## Log entry: volume per atom and density of crystals of space group Imm2

For 6 crystals of space group Imm2 we now have volume per atom and density, calculated at the PBEsol level in VASP. They are all in the table.

```
crystal     volume per atom (Å³)  density (g/cm³)
Mg3Be2O5                   9.532            2.978
Al6GaInAs8                23.501            4.177
Si7C3                     14.204            2.720
TaMoN2                    10.218           12.388
LiCuB2C2                   8.049            3.993
Zr4NbC3N2                 12.027            7.205
```

Of all crystals in the table, Al6GaInAs8 has the largest volume per atom (23.501 Å³) and LiCuB2C2 the smallest volume per atom (8.049 Å³). There is no obvious pattern linking volume per atom to density among these crystals. We get density by dividing the mean atomic mass (in u) by the volume per atom (in Å³) and multiplying by 1.6605, which gives g/cm³.

Calculations of this kind don't show whether all of these crystals can be made, and some exist only on paper.